Each row is one of 13 films that contain germanium. The density of states near the Fermi level and work function come from calculations with PW91. The program was SIESTA. The calculations used structures already relaxed with a different method, PBEsol.

```
crystal,crystal structure,film,DOS within 0.2 eV of the Fermi level (states/eV per atom),work function (eV)
Ni2Ge(11-20),P6_3/mmc,6.0 Å,0.713,4.709
NiPtSiGe(100),Pmn2_1,7.0 Å,0.464,4.673
PtIrSiGe(100),Pmn2_1,5.4 Å,0.413,4.660
CoPtSiGe(100),Pmn2_1,7.0 Å,0.652,4.610
GeSb2Te4(10-11),R-3m,7.3 Å,0.507,4.551
NiPtGe2(010),Pmc2_1,11.9 Å,0.502,4.540
MnRh2Ge(110),Heusler,8.5 Å,0.559,4.480
Pd2SiGe(100),P2_1,9.9 Å,0.341,4.461
WMoSi3Ge(110),P4mm,4.6 Å,0.743,4.388
FeGe(001),P2_13,6.9 Å,0.787,4.296
PdPtSiGe(010),Pmc2_1,12.2 Å,0.378,4.184
MoGe2(001),Pnma,12.8 Å,0.371,3.710
LaNi2Ge2(100),I4/mmm,4.2 Å,0.889,3.672
```

The work function ranges from 3.672 eV for LaNi2Ge2(100) to 4.709 eV for Ni2Ge(11-20). Sorting by density of states near the Fermi level does not sort by work function. In this set they seem unrelated.